The table lists the calculated effective electron mass, band gap, mean nearest-neighbour distance and density of 8 crystals that contain hydrogen, obtained at the rev-vdW-DF2 level with VASP.

```
crystal              electron mass (mₑ)  band gap (eV)  mean nearest-neighbour distance (Å)  density (g/cm³)
AgBiHN (R3m)                      0.386          0.525                                 2.12              8.7
SrGaSiH (P3m1)                    0.272          0.429                                 2.11              4.2
As3H5O10 (P-1)                    0.534          3.068                                 1.32              3.5
GeH (P-3m1)                       0.050          0.716                                 1.55              3.5
As2PH5O10 (P-1)                   0.570          3.480                                 1.32              3.3
H2SeO4 (P2_12_12_1)               0.640          3.207                                 1.27              3.0
P3H5O10 (P-1)                     0.540          5.406                                 1.25              2.6
SiH5CBrN2Cl2 (Pmm2)               0.312          1.267                                 1.51              2.1
```

- Broadly, the crystals with the larger band gaps were those with the smaller mean nearest-neighbour distances.
- One exception was AgBiHN compared with SrGaSiH. Its band gap was larger, at 0.525 eV versus 0.429 eV, but its mean nearest-neighbour distance, at 2.12 Å, was larger than the 2.11 Å of SrGaSiH.
- The largest band gap belonged to P3H5O10 (5.406 eV), the smallest to SrGaSiH (0.429 eV).
- The mean band gap was 3.790 eV for the 4 crystals that contain oxygen and 0.734 eV for the remainder.